Here 15 crystals that contain sulfur appear with their formation energy, volume per atom and effective electron mass, each computed with PBEsol+D3(BJ) using GPAW 26.7.0.

```
crystal           formation energy (eV/atom)  volume per atom (Å³)  electron mass (mₑ)
NaLiS2 (P3m1)                        -1.0201                  18.0               0.450
Sr4TeS3 (Pm-3m)                      -2.1301                  28.1               0.364
Li2Ga2TeS3 (C2)                      -0.9608                  21.2               0.340
Sr4Te3S (Pm-3m)                      -1.8373                  32.5               0.327
Zn3BeS4 (P3m1)                       -0.9166                  17.5               0.214
Ga2Au2TeS3 (C2)                      -0.3425                  21.9               0.205
BeCdSeS (P3m1)                       -0.6000                  19.8               0.157
MgHgS2 (P-4m2)                       -0.8790                  23.3               0.155
GaInS2 (R3m)                         -0.6465                  22.4               0.149
GaInS2 (P-6m2)                       -0.6507                  22.5               0.146
BeHgS2 (R3m)                         -0.5881                  18.8               0.143
Zn4TeSe2S (P3m1)                     -0.5605                  22.1               0.121
MgHgS2 (R3m)                         -0.8763                  23.3               0.113
Ga2Cu2TeS3 (C2)                      -0.5151                  19.8               0.106
ZnHgS2 (P-4m2)                       -0.5572                  21.6               0.079
```

The effective electron mass and the formation energy largely move in opposite directions. Ga2Au2TeS3 and MgHgS2 (R3m) go against this tendency: Ga2Au2TeS3 has the larger effective electron mass (0.205 mₑ against 0.113 mₑ), yet its formation energy is higher (-0.3425 eV/atom against -0.8763 eV/atom). Of all entries, NaLiS2 reaches the largest effective electron mass (0.450 mₑ), while ZnHgS2 stays at the smallest (0.079 mₑ). Averaged over the 4 crystals that contain mercury, the effective electron mass is 0.122 mₑ. The remaining crystals average 0.234 mₑ.